Using VASP and PBEsol, the mean nearest-neighbour distance, shear modulus, formation energy and maximum atomic spin moment were calculated for 6 crystals of two elements. The results are tabulated below.

```
crystal,structure,mean nearest-neighbour distance (Å),shear modulus (GPa),formation energy (eV/atom),max. spin moment of an atom (μB)
VAg3,P4/mmm,2.7686,42.11,0.22,1.553
Co4N,Pm-3m,1.9867,111.21,0.01,1.902
TiAg3,Cu3Au type,2.8853,19.84,0.21,1.288
EuS,rock salt,2.8567,45.23,-2.27,6.530
Fe3Ge,Cu3Au type,2.5342,73.28,-0.13,2.118
Ag2Mo,Immm,2.6653,39.54,0.60,0.520
```

The shear moduli range from 19.84 GPa for TiAg3 to 111.21 GPa for Co4N. Taken as a whole, the entries with a higher shear modulus show a smaller mean nearest-neighbour distance in most cases. One departure concerns EuS and Ag2Mo. The shear modulus is 45.23 GPa for EuS and 39.54 GPa for Ag2Mo, while the mean nearest-neighbour distance is 2.8567 Å and 2.6653 Å respectively, so the mean nearest-neighbour distance of EuS is larger despite the higher shear modulus. Splitting the table by whether the crystals contain silver gives mean shear moduli of 33.83 GPa for those 3 and 76.57 GPa for the rest.